Density of states near the Fermi level and defect formation energy of point defects in crystals that contain tungsten: Calculated Values

Calculated with PBEsol in GPAW 26.7.0, the density of states near the Fermi level and defect formation energy of 17 point defects in crystals that contain tungsten are collected in the table below.

```
crystal     crystal structure                                                                defect  DOS within 0.4 eV of the Fermi level (states/eV per atom)  defect formation energy (eV)
CrWB8                    C2/m                                      O interstitial, cell of 31 atoms                                                      0.148                           1.7
W3Si4Ge2                 Fmm2            Ge-on-Si antisite (next to 5 Si and 5 W), cell of 27 atoms                                                      0.176                           0.7
Al5CuWMo               P4/mmm                                          Cu vacancy, cell of 31 atoms                                                      0.194                           1.5
WSiGe                    Amm2      Si-on-Ge antisite (next to 2 Ge, 3 Si and 5 W), cell of 24 atoms                                                      0.199                          -0.6
NbWC2                   P-6m2                                          Nb vacancy, cell of 31 atoms                                                      0.229                           4.4
W2Si3Ge                  Cmmm                           W vacancy (next to 10 Si), cell of 23 atoms                                                      0.233                           3.5
WB2                  P6_3/mmc                             B vacancy (site 3 of 3), cell of 47 atoms                                                      0.277                           0.1
Al10WMo                  P312                            Al vacancy (site 4 of 5), cell of 35 atoms                                                      0.281                           2.0
WMoC2                    Pmm2                                          Mo vacancy, cell of 31 atoms                                                      0.299                           6.6
WMoSi2Ge2                P4mm             Si vacancy (next to 5 Ge, 4 Mo and 1 W), cell of 23 atoms                                                      0.372                           2.4
W3MoSi6Ge2                 Pm             Si vacancy (next to 1 Mo, 5 Si and 4 W), cell of 23 atoms                                                      0.373                           3.0
W2As3                    C2/m                             W vacancy (6-fold site), cell of 29 atoms                                                      0.408                           1.5
ZrWC                     P3m1                                      H interstitial, cell of 28 atoms                                                      0.508                          -0.9
YTaW4                   F-43m                                    Ta-on-W antisite, cell of 24 atoms                                                      0.511                           0.1
NbWMo                    P3m1                                    Nb-on-W antisite, cell of 27 atoms                                                      0.518                           0.0
TaNbW5Mo                  R3m        W vacancy (next to 1 Mo, 1 Nb, 3 Ta and 9 W), cell of 31 atoms                                                      0.555                           3.7
MgW                      Cmmm  W vacancy, −1.5% biaxial strain in the (001) plane, cell of 35 atoms                                                      0.614                           2.8
```

In this table, the defect formation energy and the density of states near the Fermi level show no clear relation. The 3 crystals that contain carbon have a mean defect formation energy of 3.4 eV, the others one of 1.6 eV. The defects are neutral. Their energies refer to atoms exchanged with the pure elements.